### A look at maximum zone-centre phonon frequency without LO shift, mean nearest-neighbour distance and density in crystals that contain potassium

Using SevenNet 0.13.0 and SevenNet-0, we calculated the maximum zone-centre phonon frequency without LO shift, mean nearest-neighbour distance and density for 18 crystals that contain potassium, and the table shows the results.

| crystal | max. phonon at Γ, no LO shift (cm⁻¹) | mean nearest-neighbour distance (Å) | density (g/cm³) |
|---|---|---|---|
| K2Au2I3Br3 (Fmm2) | 199.91 | 2.777 | 4.72 |
| KNbS3 (R3m) | 461.71 | 2.514 | 3.06 |
| KHf2InO6 (P4/mmm) | 735.59 | 2.209 | 7.27 |
| KGaSO (Pmm2) | 408.77 | 2.196 | 3.07 |
| KScZr2O6 (I-42m) | 779.72 | 2.184 | 4.54 |
| KHf2AlO6 (P4/mmm) | 802.54 | 2.177 | 6.44 |
| KSrTiBiO6 (F-43m) | 710.38 | 2.172 | 5.81 |
| KScHf2O6 (I-42m) | 796.74 | 2.158 | 6.97 |
| KScZr2O6 (Pmm2) | 711.82 | 2.113 | 4.09 |
| KLiNb2O6 (R32) | 861.45 | 2.106 | 4.33 |
| KScNb2O6 (Amm2) | 651.11 | 2.097 | 4.52 |
| KYCuO3 (Imm2) | 550.03 | 2.091 | 4.78 |
| KLiMn2O4 (Pmm2) | 563.40 | 2.028 | 3.61 |
| KSrSiO3F (P-6m2) | 1079.84 | 1.984 | 2.77 |
| K2Sr2Si2O7 (P-3) | 974.81 | 1.910 | 3.03 |
| KCrAs2O7 (C2) | 802.47 | 1.831 | 2.90 |
| KAsCO (R3m) | 1943.22 | 1.784 | 2.03 |
| KLaC2O6 (Pmn2_1) | 1524.02 | 1.566 | 3.45 |

Look down the table and a trend appears: crystals whose maximum zone-centre phonon frequency without LO shift is higher usually have a mean nearest-neighbour distance that is smaller. KHf2AlO6 and KLiMn2O4 go against this trend. KHf2AlO6 has the higher maximum zone-centre phonon frequency without LO shift (802.54 cm⁻¹ against 563.40 cm⁻¹), yet its mean nearest-neighbour distance is larger, at 2.177 Å against 2.028 Å. The comparison of KScZr2O6 (I-42m) with KYCuO3 also goes against the trend. The maximum zone-centre phonon frequency without LO shift of KScZr2O6 (I-42m) is higher (779.72 cm⁻¹ versus 550.03 cm⁻¹), while its mean nearest-neighbour distance (2.184 Å) is larger than that of KYCuO3 (2.091 Å). Of all the crystals here, KAsCO has the highest maximum zone-centre phonon frequency without LO shift (1943.22 cm⁻¹) and K2Au2I3Br3 the lowest (199.91 cm⁻¹).